This section reports the maximum gap near the Fermi level, distance to the site's neighbours and change in volume per atom of 8 point defects in crystals that contain copper. The values were computed at the LDA level using VASP.

```
crystal    crystal structure                      defect  max. gap near the Fermi level (eV)  mean distance to neighbours (Å)  change in volume (%)
CuCl                    Pa-3  Br-doped, cell of 32 atoms                                0.48                            2.419                   1.1
CuAsN2                 I-42d  Si-doped, cell of 32 atoms                                0.33                            1.744                  -1.4
AlCuO2                  R-3m  Cd-doped, cell of 28 atoms                                1.24                            2.118                   2.7
CuBiSeO               P4/nmm   H-doped, cell of 32 atoms                                0.31                            2.365                   0.3
Mg4CdCuO6               P2/m                     4.17% N                                1.69                            2.111                   0.2
AlInCu2O4               P2/m                    12.5% As                                0.26                            2.460                   5.5
ScInCu2O4              P-3m1  Sn-doped, cell of 32 atoms                                0.67                            2.153                   2.0
Cu2O                   Pn-3m   N-doped, cell of 24 atoms                                0.69                            1.775                  -0.4
```

A larger distance to the site's neighbours usually goes together with a larger change in volume per atom in this table. The tendency does not hold for Br-doped CuCl and Cd-doped AlCuO2. Of the two, Br-doped CuCl has the larger distance to the site's neighbours, at 2.419 Å compared with 2.118 Å. Its change in volume per atom, however, is smaller: 1.1 % compared with 2.7 %. The change in volume per atom ranges from -1.4 % for Si-doped CuAsN2 to 5.5 % for AlInCu2O4 with 12.5% As.